Calculated shortest interatomic distance and density in crystals that contain oxygen

Calculated shortest interatomic distance and density are given here for 7 crystals that contain oxygen. The method is PBE, and the program is the unnamed code.

```
crystal,shortest distance (Å),density (g/cm³)
EuO (rock salt),2.531,8.60
ZrSiO (P4/nmm),2.205,5.59
PbTiO3 (P4mm),1.740,7.14
TiO2 (rutile),1.958,4.15
Li2O (antifluorite),2.003,2.00
Ga2O3 (corundum),1.952,6.19
IrO2 (rutile),1.976,11.41
```

The density ranges from 2.00 g/cm³ for Li2O to 11.41 g/cm³ for IrO2. The shortest interatomic distance does not follow the density in any clear way here.